# Table of minimum direct gap and mean nearest-neighbour distance for crystals that contain aluminium

Using SIESTA 5.4.2 with PBEsol+D3, minimum direct gap and mean nearest-neighbour distance were computed for 9 crystals that contain aluminium, and these values make up the table below. Only the mean atomic mass was obtained without calculation, simply from the formula.

```
crystal,structure,minimum direct gap (eV),mean nearest-neighbour distance (Å),mean atomic mass (u)
AlCuTe2,I-42d,1.4,2.5643,86.4
Al4SbAsP2,R3m,0.7,2.4179,45.8
AlIn2N3,Cmc2_1,0.8,1.9805,49.8
Al2GaAs3,P3m1,1.2,2.4535,58.1
GaAl3N4,P-43m,3.3,1.8982,25.8
AlGaIn2As4,Pm,0.2,2.4955,78.3
KAlO2,Fd-3m,3.0,2.1301,24.5
AlAgS2,R-3m,2.0,2.3452,49.7
GaAlN2,P4/mmm,2.2,2.0702,31.2
```

The minimum direct gap ranges from 0.2 eV for AlGaIn2As4 up to 3.3 eV for GaAl3N4. Next, set mean atomic mass against minimum direct gap. On the whole, the crystals with a higher mean atomic mass are those with a smaller minimum direct gap. Against the tendency, AlCuTe2 combines a higher mean atomic mass than Al4SbAsP2 (86.4 u against 45.8 u) with a minimum direct gap that is larger (1.4 eV against 0.7 eV). Averaged over the 3 crystals that contain arsenic, the minimum direct gap comes to 0.7 eV, compared with 2.1 eV for the rest.